For this table I ran Quantum ESPRESSO with PBE+D3 on 9 crystals that contain oxygen and took their band gaps from the output. Before these calculations I had relaxed the crystal structures with PBEsol. The mean atomic mass I list is simply worked out from the formula of each crystal.

```
crystal          mean atomic mass (u)  band gap (eV)
CO2 (C2)                           15           7.59
SiO2 (rutile)                      20           5.42
Mg2SiO4 (Pbam)                     20           4.71
SnSiO4 (Cmmm)                      35           2.17
BaCO3 (C2/m)                       39           4.40
AlGaIn2O6 (Cm)                     42           1.84
ZnSnO3 (C2/m)                      46           0.90
BaSeO3 (P2_1/m)                    53           3.80
Sr5CdO6 (Pmmm)                     54           2.27
```

The band gap ranges from 0.90 eV for ZnSnO3 up to 7.59 eV for CO2. I see a general trend: a higher mean atomic mass usually comes with a smaller band gap. I'd point out BaSeO3 and SnSiO4 as a counterexample. BaSeO3 has a mean atomic mass of 53 u and SnSiO4 one of 35 u, while their band gaps are 3.80 eV and 2.17 eV, so the band gap of BaSeO3 is larger.